**Table of band gap and electron affinity for films that contain sulfur**

This table collects calculated values of band gap and electron affinity for 6 films that contain sulfur. The calculations used WC as implemented in SIESTA 5.4.2. A separate relaxation with r2SCAN supplied the crystal structures.

```
crystal,crystal structure,film,band gap (eV),electron affinity (eV)
MgCd2S3(100),Pmn2_1,6.1 Å,2.372,3.643
BaS(11-20),NiAs type,4.4 Å,2.214,2.148
Cd6TeS5(100),C2,6.3 Å,1.663,3.793
Mg2SnS3(10-10),P-3m1,9.8 Å,1.105,3.022
ZnIn4P4S(11-20),R3m,6.2 Å,0.727,4.520
TaAgS3(110),Cmcm,6.5 Å,0.408,5.073
```

The band gap mostly falls as the electron affinity rises. One exception is MgCd2S3(100). Its electron affinity of 3.643 eV exceeds the 2.148 eV of BaS(11-20), but its band gap (2.372 eV) is larger than that of BaS(11-20) (2.214 eV).